# Films with (110) faces: electron affinity, ionisation energy and minimum direct gap

This entry gives electron affinity, ionisation energy and minimum direct gap for 11 films with (110) faces. The values come from PBE calculations in VASP. The calculations use structures relaxed beforehand with PBEsol.

| crystal | crystal structure | film | electron affinity (eV) | ionisation energy (eV) | minimum direct gap (eV) |
|---|---|---|---|---|---|
| CaCl2(110) | fluorite | 9.4 Å | 1.67 | 6.3 | 4.6 |
| ZnTe(110) | zinc blende | 4.3 Å | 2.95 | 5.3 | 2.4 |
| ZnSe2(110) | Pa-3 | 8.8 Å | 4.23 | 5.2 | 1.0 |
| CdGeP2(110) | I-42d | 8.1 Å | 4.43 | 5.3 | 1.0 |
| SiTe2(110) | I-42d | 15.5 Å | 4.46 | 5.4 | 1.0 |
| HgTe(110) | zinc blende | 14.0 Å | 4.48 | 4.8 | 0.3 |
| GaCuSe2(110) | I-42d | 5.9 Å | 4.67 | 5.3 | 0.9 |
| BAs(110) | zinc blende | 16.9 Å | 4.78 | 5.0 | 1.5 |
| InN(110) | – | 11 Å, In at the surface | 4.78 | 5.2 | 0.5 |
| ZnF2(110) | rutile | 13.3 Å | 5.10 | 8.2 | 3.1 |
| BP(110) | zinc blende | 16.0 Å | 5.10 | 5.5 | 1.5 |

ZnF2(110) has the highest ionisation energy in the table, 8.2 eV. HgTe(110) has the lowest ionisation energy, 4.8 eV. There is a tendency here. Crystals with a higher ionisation energy usually have a larger minimum direct gap.

An example that breaks the trend is GaCuSe2(110), whose ionisation energy of 5.3 eV is higher than the 5.0 eV of BAs(110), but whose minimum direct gap of 0.9 eV is smaller than the 1.5 eV of BAs(110). SiTe2(110) against ZnTe(110) is likewise an exception. Ionisation energy: 5.4 eV for SiTe2(110), 5.3 eV for ZnTe(110). Minimum direct gap: 1.0 eV for SiTe2(110), 2.4 eV for ZnTe(110). So SiTe2(110) has the higher ionisation energy but the smaller minimum direct gap. Mean ionisation energy: 6.2 eV for the 3 crystals that contain zinc, 5.3 eV for the rest. Compare ZnTe(110) with InN(110). Ionisation energy: 5.3 eV and 5.2 eV, nearly the same. Minimum direct gap: 2.4 eV and 0.5 eV, clearly different.